**A comparison of ionisation energy and mean nearest-neighbour distance across films with (010) faces**

The ionisation energy and mean nearest-neighbour distance of 7 films with (010) faces are given in the table below. None of these values is measured: each was calculated with PBEsol in Quantum ESPRESSO.

```
crystal          crystal structure                    film  ionisation energy (eV)  mean nearest-neighbour distance (Å)
Ba2LaTaO6(010)                C2/m                   6.1 Å                   4.600                                 2.13
Sc3AlInN5(010)                  Cm                   6.7 Å                   4.138                                 2.13
MgCd3Se2S2(010)                 Cm                  10.5 Å                   5.952                                 2.49
Sn3PbO8(010)                  Cmmm                  10.3 Å                   7.239                                 2.05
HfO2(010)                 P2_12_12                   7.7 Å                   3.783                                 2.00
AlBN2(010)                  Pmn2_1                  10.1 Å                   4.692                                 1.64
V2O5(010)                        –  12 Å, O at the surface                   6.660                                 1.69
```

For these crystals, the ionisation energy and the mean nearest-neighbour distance seem to vary independently of each other. Sn3PbO8(010) comes out with the highest ionisation energy in the table, 7.239 eV, whilst HfO2(010) has the lowest ionisation energy, 3.783 eV.